### Project table of oxygen vacancies with defect formation energy and maximum gap near the Fermi level

The table below lists the defect formation energy and maximum gap near the Fermi level of 10 oxygen vacancies, all calculated with PBEsol in Quantum ESPRESSO.

```
crystal    crystal structure                                                                              defect  defect formation energy (eV)  max. gap near the Fermi level (eV)
CsSbP2O8                 P-3                                           O vacancy (4-fold site), cell of 35 atoms                           3.9                                2.59
ZnCdSn2O6                 R3                                           O vacancy (4-fold site), cell of 39 atoms                           3.4                                1.22
MgIr2O4               spinel                                                         O vacancy, cell of 27 atoms                           2.7                                0.56
GaInCu2O4              P-3m1                                          O vacancy (next to 1 Cu), cell of 31 atoms                           3.9                                0.91
GeSnO4                  Pnc2                                 O vacancy (next to 1 Ge and 2 Sn), cell of 23 atoms                           3.8                                1.36
Na2LiSbO4              P-6m2  O vacancy (next to 1 Sb), −1% biaxial strain in the (0001) plane, cell of 31 atoms                           1.2                                0.63
MgZn2O3                   R3                                           O vacancy (site 1 of 4), cell of 23 atoms                           3.9                                1.61
Sr2HfSnO6               I4/m                                           O vacancy (6-fold site), cell of 29 atoms                           5.1                                2.40
MgGeO3                  C2/m                                 O vacancy (next to 1 Ge and 2 Mg), cell of 29 atoms                           3.9                                2.82
MgTa2O6             P4_2/mnm                                           O vacancy (site 2 of 2), cell of 35 atoms                           6.7                                2.34
```

The maximum gap near the Fermi level ranges from 0.56 eV for the O vacancy in MgIr2O4 up to 2.82 eV for the O vacancy in MgGeO3. There is a rough trend in the table: a larger maximum gap near the Fermi level mostly comes with a higher defect formation energy. An exception to watch for is the O vacancy in MgGeO3. Its maximum gap near the Fermi level of 2.82 eV is above the 2.34 eV of the O vacancy in MgTa2O6, and still its defect formation energy (3.9 eV) is lower than that of the O vacancy in MgTa2O6 (6.7 eV). Keep in mind that the defects are neutral and that their energies assume atoms are exchanged with the pure elements.